# Distance to the site's neighbours, maximum gap near the Fermi level and change in volume per atom of point defects in crystals that contain germanium

We ran r2SCAN+rVV10 calculations in the unnamed code on 13 point defects in crystals that contain germanium, and the table shows the resulting distance to the site's neighbours, maximum gap near the Fermi level and change in volume per atom.

| crystal | crystal structure | defect | mean distance to neighbours (Å) | max. gap near the Fermi level (eV) | change in volume (%) |
|---|---|---|---|---|---|
| ZnGeO3 | R-3 | Sb-doped, cell of 40 atoms | 2.057 | 2.671 | 3.2 |
| Ge2As2Te5 | P-3m1 | 12.5% Sn | 3.039 | 0.284 | 1.5 |
| Sc2Ge2O7 | C2/m | S-doped, cell of 33 atoms | 2.109 | 4.191 | 1.3 |
| Ge3N4 | P6_3/m | 8.33% Ni | 1.857 | 0.867 | 0.6 |
| Si2Ge3Sn | Cm | Al-doped, cell of 36 atoms | 2.483 | 0.454 | 0.4 |
| GeSb2Te4 | R3m | 14.3% Mg | 2.851 | 0.297 | 0.2 |
| GeBi4Te7 | P-3m1 | Cl-doped, cell of 36 atoms | 3.000 | 0.663 | -0.1 |
| Ge | P6_3/mmc | Co-doped, cell of 48 atoms | 2.267 | 0.241 | -0.8 |
| GeTe | R3m | 6.25% Fe | 2.923 | 0.394 | -1.0 |
| GeS | Pnma | P-doped, cell of 32 atoms | 2.394 | 1.069 | -1.1 |
| Li2GeO3 | Cmc2_1 | Si-doped, cell of 36 atoms | 1.646 | 4.589 | -1.3 |
| Si2Ge | P3m1 | B-doped, cell of 54 atoms | 2.087 | 0.707 | -1.7 |
| Ge2SnPbSe4 | Pm | 12.5% Cl, +2.25% biaxial strain in the (001) plane | 2.914 | 0.729 | -2.0 |

Looking at the maximum gap near the Fermi level, the values span from 0.241 eV for Co-doped Ge to 4.589 eV for Si-doped Li2GeO3. As a rule of thumb for this table, a larger distance to the site's neighbours goes along with a smaller maximum gap near the Fermi level, though not in every case. The tendency does not hold for Cl-doped GeBi4Te7 and Co-doped Ge. Although the distance to the site's neighbours of Cl-doped GeBi4Te7 is larger (3.000 Å against 2.267 Å), its maximum gap near the Fermi level is larger than that of Co-doped Ge (0.663 eV against 0.241 eV). A further exception is found in S-doped Sc2Ge2O7 and Ge3N4 with 8.33% Ni, where S-doped Sc2Ge2O7 has the larger distance to the site's neighbours of the two (2.109 Å versus 1.857 Å) while its maximum gap near the Fermi level (4.191 eV) is larger than that of Ge3N4 with 8.33% Ni (0.867 eV).